Summary: distance to the site's neighbours and change in volume per atom of gallium-doped crystals that contain silicon

For 14 gallium-doped crystals that contain silicon I computed the distance to the site's neighbours and change in volume per atom with r2SCAN in the unnamed plane-wave code. The table gives the results.

| crystal | crystal structure | defect | mean distance to neighbours (Å) | change in volume (%) |
|---|---|---|---|---|
| SiC | zinc blende | Ga-doped, cell of 54 atoms | 1.9945 | 0.74 |
| SiGe4Sn3 | P-43m | Ga-doped, cell of 32 atoms | 2.4709 | −1.46 |
| ZrTi3Si8 | Amm2 | Ga-doped, cell of 36 atoms | 2.6404 | 0.36 |
| Si11Ge3 | Cm | Ga-doped, cell of 28 atoms | 2.4058 | 0.11 |
| ZrTiSi2 | Pmn2_1 | Ga-doped, cell of 32 atoms | 2.6839 | 0.58 |
| NiSi | Pnma | Ga-doped, cell of 32 atoms | 2.4750 | 0.70 |
| Co3Si | P6_3/mmc | Ga-doped, cell of 24 atoms | 2.4976 | 5.55 |
| Si9GeC4 | Cm | Ga-doped, cell of 28 atoms | 1.9841 | −0.04 |
| Si7Sn | R3 | Ga-doped, cell of 32 atoms | 2.4461 | −1.64 |
| Si5Ge5Pb2 | P3m1 | Ga-doped, cell of 36 atoms | 2.3486 | −2.22 |
| Si3Ge3N8 | Imm2 | Ga-doped, cell of 28 atoms | 2.0104 | 0.46 |
| ZnSiN2 | I-42d | Ga-doped, cell of 40 atoms | 2.0024 | 0.96 |
| Ti2SiGe | C2/m | Ga-doped, cell of 28 atoms | 2.8139 | −0.01 |
| BaSi2 | P4_332 | Ga-doped, cell of 24 atoms | 2.5173 | 0.64 |

Of all entries, Ga-doped Ti2SiGe shows the largest distance to the site's neighbours, at 2.8139 Å, while the smallest distance to the site's neighbours belongs to Ga-doped Si9GeC4, at 1.9841 Å. In this table I see no clear relation between the distance to the site's neighbours and the change in volume per atom. For Ga-doped SiGe4Sn3 the distance to the site's neighbours is 2.4709 Å and the change in volume per atom −1.46 %. For Ga-doped Co3Si the distance to the site's neighbours is similar at 2.4976 Å, but the change in volume per atom is clearly different at 5.55 %.